# Crystals of 5 elements, calculated minimum direct gaps

This table holds calculated minimum direct gaps for 19 crystals of 5 elements. The calculations used PBEsol and were run in GPAW. The mean atomic mass needs no calculation. It is fixed by the formula.

| crystal | structure | minimum direct gap (eV) | mean atomic mass (u) |
|---|---|---|---|
| ZrHfSnPb3O9 | P3m1 | 2.930 | 77 |
| Ca3Li3SbAsP | P-6 | 0.979 | 41 |
| CaZrTiPbO6 | P4mm | 2.671 | 48 |
| Mg4SiGeSn2N8 | P1 | 1.889 | 34 |
| KNaHf4Bi2O12 | Pmm2 | 3.509 | 69 |
| Al2GaInSbAs3 | P2_1 | 0.606 | 73 |
| ZrTiGePbO6 | Pmm2 | 2.683 | 51 |
| SrCaTiSnO6 | Pmmm | 3.052 | 39 |
| ZrHfSnPbO6 | Imm2 | 1.991 | 69 |
| Mg4Hf2SiGeN8 | P1 | 2.912 | 42 |
| KLaZrTiO6 | I-4 | 2.665 | 41 |
| CsKGeH6O6 | R3 | 3.892 | 23 |
| ZrHfTiPb3O9 | P3m1 | 2.730 | 72 |
| Cs3KIBrCl2 | P4/mmm | 4.095 | 89 |
| BaLaPbPO6 | F-43m | 2.800 | 61 |
| SrCaZrSnO6 | P4/mmm | 2.409 | 43 |
| Cs4H4Se3SO16 | P1 | 3.809 | 38 |
| KLaHfSnO6 | P4mm | 3.211 | 57 |
| Ba4Zr2SnPbO12 | I4/mmm | 1.340 | 62 |

Of all crystals listed, Cs3KIBrCl2 has the largest minimum direct gap (4.095 eV) and Al2GaInSbAs3 the smallest (0.606 eV). Knowing the mean atomic mass of a crystal here says little about its minimum direct gap.

Al2GaInSbAs3 and ZrHfTiPb3O9 have nearly the same mean atomic mass, 73 u and 72 u. Their minimum direct gaps differ clearly: 0.606 eV against 2.730 eV. Of the crystals listed, 3 contain caesium. Their mean minimum direct gap is 3.932 eV, against 2.399 eV for the others.